We report calculated mean nearest-neighbour distance and band gap for 8 crystals of space group P-3m1 that contain selenium. Calculations used rev-vdW-DF2 in Quantum ESPRESSO.

| crystal | mean nearest-neighbour distance (Å) | band gap (eV) |
|---|---|---|
| Sb4SeS | 2.87 | 0.000 |
| Ga2Ge2Se5 | 2.65 | 0.000 |
| In2SeS | 2.61 | 0.420 |
| Pt2SnSe6 | 2.60 | 0.000 |
| MoSeS | 2.47 | 0.000 |
| Ga2SeS | 2.42 | 1.029 |
| Al2SeS | 2.40 | 1.260 |
| BeSe | 2.23 | 2.922 |

Crystals with a larger mean nearest-neighbour distance tend to have a smaller band gap. Compared with MoSeS, In2SeS has a larger mean nearest-neighbour distance (2.61 Å against 2.47 Å), while its band gap is larger (0.420 eV against 0.000 eV). For Al2SeS 1.260 eV, Ga2SeS 1.029 eV, In2SeS 0.420 eV, where a single element is replaced by its heavier homologue, the band gap falls at every step.